## Crystals that contain indium, calculated net spin moment per atom, volume per atom and formation energy

In the table below, 13 crystals that contain indium are listed together with their net spin moment per atom, volume per atom and formation energy, which were calculated with PBE+U using VASP. The mean atomic mass is included for reference. It is obtained from the formula, not from the calculations.

```
crystal	structure	net moment per atom (μB)	volume per atom (Å³)	formation energy (eV/atom)	mean atomic mass (u)
Na3GdIn6Au2	P6_3/mmc	0.64	26.2	-0.27	109.1
Gd2InPt2	Pbam	2.88	23.5	-0.99	163.9
KMnInF6	Imma	0.00	19.0	-2.94	35.9
EuIn2Ir4Si4	I-42m	0.00	18.5	-0.65	114.8
Ba2In2FeO6	C2/m	0.34	16.6	-2.15	59.6
Sr3MnInO6	C2/c	0.36	14.4	-2.64	48.1
SrMnInF7	C2/c	0.00	14.4	-3.24	39.0
Cr3In4FeO8	R-3m	0.25	13.4	-1.75	49.9
In2NiO4	C2	0.00	12.5	-1.67	50.3
Cr4In2O9	Pbam	0.67	12.4	-1.96	38.8
VInSi2O6	C2/c	0.20	12.3	-2.63	31.8
Cr4InTlO9	C2/m	0.73	12.0	-1.85	44.7
VIn2Ni3O8	R-3m	0.50	11.7	-1.76	41.8
```

A higher formation energy tends to go with a higher mean atomic mass in this table. Cr4In2O9 and Sr3MnInO6 run against this tendency. Although Cr4In2O9 has the higher formation energy (−1.96 eV/atom, compared with −2.64 eV/atom for Sr3MnInO6), its mean atomic mass of 38.8 u is lower than the 48.1 u of Sr3MnInO6. The lowest formation energy is obtained for SrMnInF7, with −3.24 eV/atom, and the highest for Na3GdIn6Au2, with −0.27 eV/atom. A mean formation energy of −2.94 eV/atom is found for the 3 crystals that contain manganese, compared with −1.57 eV/atom for the rest.

No statement on whether all of these crystals can be made follows from calculations of this kind, and some of them exist only on paper.